Calculated band gaps for crystals of space group Imm2 that contain oxygen

The table lists 10 crystals of space group Imm2 that contain oxygen with their band gaps. We calculated these values with SCAN, using VASP 6.6.1. Structural relaxation preceded these calculations and used r2SCAN. The mean atomic mass follows from the composition. It is not an output of the calculations.

```
crystal,mean atomic mass (u),band gap (eV)
ZrNbSnPbO6,60.6,0.000
Zn2CdO3,48.5,0.484
GaInCu2O4,47.0,0.789
ScGaCu2O4,38.2,1.683
AlGaCu2O4,36.0,1.764
ZrTiSnPbO6,56.1,1.903
Zr2SiGeO8,34.3,2.555
ZrHfTi2O8,41.1,2.695
LaSc3O6,37.0,4.136
Mg2SiH2O5,15.9,4.961
```

Among these crystals, the band gap is largest for Mg2SiH2O5 (4.961 eV). It is smallest for ZrNbSnPbO6 (0.000 eV). We observe an inverse trend between the mean atomic mass and the band gap. Exceptions may occur. Compare ZrHfTi2O8 with AlGaCu2O4. The mean atomic mass is higher for ZrHfTi2O8 (41.1 u against 36.0 u). The band gap is larger for ZrHfTi2O8 (2.695 eV against 1.764 eV).

Such calculations leave open whether each of these crystals can be made. Some are so far known only on paper.